I used VASP 6.6.1 with PBE to calculate the maximum shift of a host atom, outward shift of the neighbours and defect formation energy of the 10 point defects in crystals that contain phosphorus in this table.

| crystal | crystal structure | defect | max. shift of a host atom (Å) | mean outward shift of neighbours (Å) | defect formation energy (eV) |
|---|---|---|---|---|---|
| In3SbAsP | Pm | P-on-In antisite (site 1 of 6), cell of 24 atoms | 0.15 | −0.110 | 1.570 |
| FeP2 | Pnnm | Fe vacancy, cell of 23 atoms | 0.15 | −0.051 | 1.948 |
| MgSiP2 | I-42d | Si-on-P antisite, cell of 32 atoms | 0.14 | 0.077 | 2.129 |
| AlGaIn2P4 | R3m | P-on-Ga antisite, cell of 32 atoms | 0.17 | −0.022 | 2.327 |
| TaWMo2P4 | Cm | P vacancy (next to 3 Mo, 1 Ta and 2 W), cell of 23 atoms | 0.07 | 0.017 | 3.153 |
| ZrZn4As2P2 | P4/mmm | Zn-on-Zr antisite, cell of 36 atoms | 0.18 | 0.017 | 3.321 |
| AlP | Imm2 | P-on-Al antisite, +0.8% biaxial strain in the (110) plane, cell of 32 atoms | 0.08 | 0.045 | 4.258 |
| K2Be2AsP | P-6m2 | Be-on-As antisite, cell of 24 atoms | 0.02 | 0.016 | 4.668 |
| B4SbP3 | P-43m | P vacancy, cell of 31 atoms | 0.24 | 0.174 | 5.203 |
| NbPO5 | P4/nmm | Nb vacancy, cell of 27 atoms | 0.25 | 0.255 | 18.009 |

As a rule in this table, a higher defect formation energy goes together with a larger outward shift of the neighbours. The Be-on-As antisite in K2Be2AsP and the Si-on-P antisite in MgSiP2 go against this. The Be-on-As antisite in K2Be2AsP has the higher defect formation energy of the two, 4.668 eV compared with 2.129 eV, but its outward shift of the neighbours, 0.016 Å, is smaller than the 0.077 Å of the Si-on-P antisite in MgSiP2. The defect formation energy ranges from 1.570 eV for the P-on-In antisite in In3SbAsP to 18.009 eV for the Nb vacancy in NbPO5. The defects are neutral, and their energies are for atoms exchanged with the pure elements.